### Films with (100) faces: band gap, electron affinity and ionisation energy

This table presents the band gap, electron affinity and ionisation energy of 6 films with (100) faces. The values were computed with r2SCAN+D3(BJ) using VASP 6.6.1. All calculations start from geometries that had been relaxed with PBE.

| crystal | crystal structure | film | band gap (eV) | electron affinity (eV) | ionisation energy (eV) |
|---|---|---|---|---|---|
| AgInTe2(100) | P-42_1m | 7.3 Å | 1.0 | 4.33 | 5.34 |
| BaCdSbF(100) | P4/nmm | 7.0 Å | 0.6 | 2.71 | 3.35 |
| SnSiO4(100) | I-4 | 8.0 Å | 3.6 | 5.23 | 8.82 |
| In2SeS2(100) | C2 | 19.8 Å | 0.8 | 5.47 | 6.22 |
| SiO2(100) | rutile | 6.4 Å | 5.3 | 3.88 | 9.16 |
| CdHg4Se5(100) | I-4m2 | 4.4 Å | 1.5 | 4.24 | 5.70 |

As a rule, those crystals whose band gap is larger also have an ionisation energy that is higher. Not every pair follows the trend. AgInTe2(100), whose band gap is larger than that of In2SeS2(100) (1.0 eV versus 0.8 eV), has an ionisation energy of 5.34 eV, which is lower than the 6.22 eV found for In2SeS2(100). The band gap is largest for SiO2(100), with 5.3 eV, and smallest for BaCdSbF(100), with 0.6 eV.